**Young's modulus, bulk modulus and volume per atom of crystals that contain nitrogen**

13 crystals that contain nitrogen with their Young's modulus, bulk modulus and volume per atom, calculated with GFN1-xTB in tblite.

\begin{tabular}{lrrrr}
\hline
crystal & structure & Young's modulus (GPa) & bulk modulus (GPa) & volume per atom (Å³) \\
\hline
Al4Ga4As5PN2 & Cm & 87.84 & 64.06 & 19.47 \\
Ti2VCN2 & C2/m & 292.73 & 236.01 & 8.70 \\
Ga3SbN4 & Pm & 93.78 & 106.54 & 13.30 \\
Sc2Ga5InN8 & P-42m & 106.15 & 97.44 & 11.93 \\
ZrTi5N6 & C2/m & 289.29 & 231.19 & 9.27 \\
AlGa6As5N2 & Cm & 84.22 & 62.87 & 19.99 \\
In5AsP3N & Imm2 & 57.34 & 64.49 & 24.72 \\
V4CN3 & Pmmm & 216.22 & 180.26 & 8.42 \\
ZrSi4GeN8 & C2/m & 341.99 & 217.94 & 9.64 \\
Ga6As3P2N & P31m & 89.31 & 65.24 & 21.30 \\
YGa3In2N6 & P31m & 60.31 & 81.30 & 13.00 \\
Ti6CN5 & P2/m & 283.14 & 240.53 & 9.30 \\
In7P6N & Imm2 & 68.02 & 66.13 & 25.16 \\
\hline
\end{tabular}

Mostly, a crystal with a larger volume per atom has a lower bulk modulus. Against the trend, Ti6CN5 has a larger volume per atom than V4CN3, 9.30 Å³ against 8.42 Å³, while its bulk modulus of 240.53 GPa is higher than the 180.26 GPa of V4CN3.